7 point defects in crystals that contain vanadium, outward shift of the neighbours and maximum atomic spin moment. All values calculated with rev-vdW-DF2 in VASP 6.6.1.

<table>
<tr><th>crystal</th><th>crystal structure</th><th>defect</th><th>mean outward shift of neighbours (Å)</th><th>max. spin moment of an atom (μB)</th></tr>
<tr><td>VMoSe2S2</td><td>P-6m2</td><td>Mo-on-S antisite, cell of 24 atoms</td><td>−0.180</td><td>0.0</td></tr>
<tr><td>VMoTe3Se</td><td>P3m1</td><td>Mo-on-Te antisite (site 3 of 3), cell of 24 atoms</td><td>−0.175</td><td>0.8</td></tr>
<tr><td>VMoTe4</td><td>P-6m2</td><td>Mo vacancy, cell of 23 atoms</td><td>−0.066</td><td>0.8</td></tr>
<tr><td>VWS4</td><td>P-6m2</td><td>S vacancy (next to 3 W), cell of 23 atoms</td><td>−0.036</td><td>0.7</td></tr>
<tr><td>VMoS4</td><td>P-6m2</td><td>V vacancy, cell of 23 atoms</td><td>0.110</td><td>0.2</td></tr>
<tr><td>VCrTe2Se2</td><td>P-6m2</td><td>Te-on-Cr antisite, cell of 24 atoms</td><td>0.214</td><td>1.2</td></tr>
<tr><td>VFeTe4</td><td>P-6m2</td><td>Te vacancy (next to 3 V), cell of 23 atoms</td><td>0.477</td><td>1.8</td></tr>
</table>

The largest maximum atomic spin moment belongs to the Te vacancy in VFeTe4, at 1.8 μB. The smallest belongs to the Mo-on-S antisite in VMoSe2S2, at 0.0 μB. The table shows a tendency toward a larger outward shift of the neighbours in crystals with a larger maximum atomic spin moment. The tendency does not hold for the Mo-on-Te antisite in VMoTe3Se and the V vacancy in VMoS4. Although the maximum atomic spin moment of the Mo-on-Te antisite in VMoTe3Se (0.8 μB) is larger than that of the V vacancy in VMoS4 (0.2 μB), its outward shift of the neighbours (−0.175 Å) is smaller than that of the V vacancy in VMoS4 (0.110 Å). Mean maximum atomic spin moment: 0.3 μB for the 3 crystals that contain sulfur, 1.1 μB for the rest.